This table collects the calculated formation energy, density and volume per atom of 16 crystals of space group Pm that contain selenium. All values come from rev-vdW-DF2 calculations carried out in Quantum ESPRESSO.

\begin{tabular}{lrrr}
\hline
crystal & formation energy (eV/atom) & density (g/cm³) & volume per atom (Å³) \\
\hline
ZrSeS2 & -1.2951 & 4.4 & 22.17 \\
Ge3SnSe3S & -0.3172 & 5.3 & 23.88 \\
Ge3PbSe3S & -0.3320 & 6.0 & 24.16 \\
Ge3SnTeSeS2 & -0.3094 & 5.1 & 24.62 \\
Ge4TeSe3 & -0.1962 & 5.5 & 24.70 \\
Ge3PbTeSe2S & -0.2854 & 6.1 & 25.42 \\
Ge7SnTe3Se5 & -0.1938 & 5.7 & 25.80 \\
SnPbSeS & -0.5449 & 6.7 & 26.92 \\
GaIn3Se2S2 & -0.5520 & 4.9 & 26.93 \\
Bi4Sb4TeSe5S6 & -0.3570 & 6.3 & 27.06 \\
Bi2Sb2TeSe2S3 & -0.3476 & 6.3 & 27.51 \\
SbAs3Te4Se2 & -0.0860 & 6.1 & 27.76 \\
Sn4TeSe2S & -0.4339 & 5.8 & 28.36 \\
Pb4TeSe2S & -0.5279 & 7.8 & 30.41 \\
SnPb3Te2Se2 & -0.4366 & 7.5 & 31.94 \\
Bi3SbTe4Se2 & -0.2680 & 7.3 & 32.42 \\
\hline
\end{tabular}

There is a general tendency for a higher density to be accompanied by a larger volume per atom. Ge3PbSe3S is an exception: its density is higher than that of GaIn3Se2S2 (6.0 g/cm³ against 4.9 g/cm³), yet its volume per atom is smaller (24.16 Å³ against 26.93 Å³).

The density of a crystal equals its mean atomic mass over its volume per atom. Taking the mass in u and the volume in Å³, the quotient multiplied by 1.6605 is the density in g/cm³. At 32.42 Å³, the volume per atom of Bi3SbTe4Se2 is the largest in the table. The volume per atom of ZrSeS2, at 22.17 Å³, is the smallest.

Calculations of this kind do not show whether all of these crystals can be made, and some of them exist only on paper.